Point defects in crystals that contain selenium: calculated maximum shift of a host atom and defect formation energy

Below are maximum shift of a host atom and defect formation energy of 10 point defects in crystals that contain selenium. They come from SevenNet-0 calculations run in SevenNet 0.13.0.

```
crystal      crystal structure                                                       defect  max. shift of a host atom (Å)  defect formation energy (eV)
Cd6TeSe3S2                  Pm             S-on-Se antisite (site 3 of 3), cell of 24 atoms                           0.10                         0.018
ZnCdTeSe                    Cm            Zn-on-Cd antisite (site 2 of 3), cell of 24 atoms                           0.17                        -0.012
PbSe                 rock salt                          Se-on-Pb antisite, cell of 32 atoms                           0.12                         3.304
Zn5CdTeSe5                  Cm                            Se interstitial, cell of 37 atoms                           1.00                         1.465
Zn6Cd2SeS7                P3m1                   Zn vacancy (site 3 of 6), cell of 47 atoms                           0.13                         3.299
PdSe2                     Pa-3                          Se-on-Pd antisite, cell of 24 atoms                           0.21                         1.808
Cd5HgSe5S                   R3                   Se vacancy (site 3 of 3), cell of 23 atoms                           1.47                         2.116
ThGeSe                  I4/mmm                             O interstitial, cell of 31 atoms                           0.69                        -3.026
ZnCd5Te3Se3                 Cm  Se-on-Te antisite (next to 3 Cd and 1 Zn), cell of 36 atoms                           0.15                        -0.316
GaSe                         –                          Ga vacancy, sheet, cell of 63 atoms                           1.25                         1.991
```

Between the maximum shift of a host atom and the defect formation energy, this table shows no clear connection.

We consider neutral defects only. Each energy assumes that atoms are exchanged with the pure elements.